Crystals that contain carbon: density and volume per atom

All values in the table were calculated with vdW-DF2 using SIESTA 5.4.2. They cover the density and volume per atom of 12 crystals that contain carbon.

\begin{tabular}{lrr}
\hline
crystal & density (g/cm³) & volume per atom (Å³) \\
\hline
HfTaC2 (R-3m) & 12.8 & 12.5 \\
Hf2CN (R-3m) & 12.4 & 12.8 \\
ZrTaC2 (R-3m) & 9.7 & 12.7 \\
HfTi2CN2 (P3m1) & 7.7 & 11.3 \\
Ti4ZnGeC2 (P-6m2) & 5.0 & 14.6 \\
Ti4ZnGaC2 (P-6m2) & 5.0 & 14.7 \\
Ti2CN (R-3m) & 4.8 & 10.5 \\
Ti4ZnSiC2 (P-6m2) & 4.5 & 14.2 \\
MgCN2 (R-3m) & 2.3 & 11.6 \\
NaCNO (R3m) & 1.9 & 14.3 \\
H9C14I (Pnma) & 1.8 & 11.8 \\
CS2 (rutile) & 1.5 & 28.4 \\
\hline
\end{tabular}

Of all entries, the volume per atom is largest for CS2, at 28.4 Å³, and smallest for Ti2CN, at 10.5 Å³. Sorting by volume per atom leaves the density without a recognizable pattern. Mean atomic mass in u, divided by volume per atom in Å³, times 1.6605, gives the density in g/cm³.